**Crystals that contain tungsten: density and mean nearest-neighbour distance**

The table below lists the density and mean nearest-neighbour distance of 10 crystals that contain tungsten, calculated with PW91 in SIESTA 5.4.2.

```
crystal          density (g/cm³)  mean nearest-neighbour distance (Å)
NbW (CsCl type)            13.45                                 2.81
WMo7 (P2/m)                11.14                                 2.74
ReW3 (P2/m)                19.25                                 2.73
CuW3 (Fm-3m)               16.66                                 2.71
NbAlW (P-6m2)               9.90                                 2.70
WSi (CsCl type)            12.21                                 2.66
TiAlW (P-6m2)               8.94                                 2.65
Hf4WSi5 (R-3m)              9.29                                 2.63
V3WO8 (Pmmm)                6.16                                 1.94
WGeO5 (I4mm)                4.76                                 1.84
```

Of all crystals listed, ReW3 shows the highest density (19.25 g/cm³). At the other end of the range stands WGeO5, with 4.76 g/cm³. Ordering the crystals by mean nearest-neighbour distance shows that the density mostly follows. Those with a larger mean nearest-neighbour distance usually have a higher density. The trend does not hold for all pairs. The mean nearest-neighbour distance of NbW is larger than that of ReW3 (2.81 Å against 2.73 Å), but its density is lower (13.45 g/cm³ against 19.25 g/cm³). A similar mean nearest-neighbour distance does not imply a similar density. For WMo7 and ReW3, the mean nearest-neighbour distance is 2.74 Å and 2.73 Å, respectively, while the density is 11.14 g/cm³ and 19.25 g/cm³.